### Table of band gap and volume per atom for crystals of space group F-43m that contain sulfur

The band gap and volume per atom of 8 crystals of space group F-43m that contain sulfur are given below. These values come from calculations with PBE in VASP 6.6.1. The mean atomic masses require no calculation. They are taken from the formulas.

```
crystal    band gap (eV)  volume per atom (Å³)  mean atomic mass (u)
PtTeS              0.663                 25.86                 118.2
ZnCo4CuS8          0.000                 15.59                  44.4
Al5AuS8            1.052                 18.73                  42.0
V4AlS8             0.000                 17.63                  37.5
Al5CuS8            1.411                 17.95                  32.5
Al5AgS8            1.310                 18.83                  35.7
BaSiSO6            0.000                 10.89                  32.6
VCr4CuS8           0.388                 17.66                  41.4
```

Take Al5CuS8 1.411 eV, Al5AgS8 1.310 eV, Al5AuS8 1.052 eV. From one member to the next, a single element is replaced by the one below it in its group. Each step decreases the band gap. There is a general trend between the volume per atom and the band gap. It is not strict, but a larger volume per atom mostly means a larger band gap. An exception to the trend: PtTeS has a larger volume per atom than Al5CuS8 (25.86 Å³ against 17.95 Å³), but a smaller band gap (0.663 eV against 1.411 eV).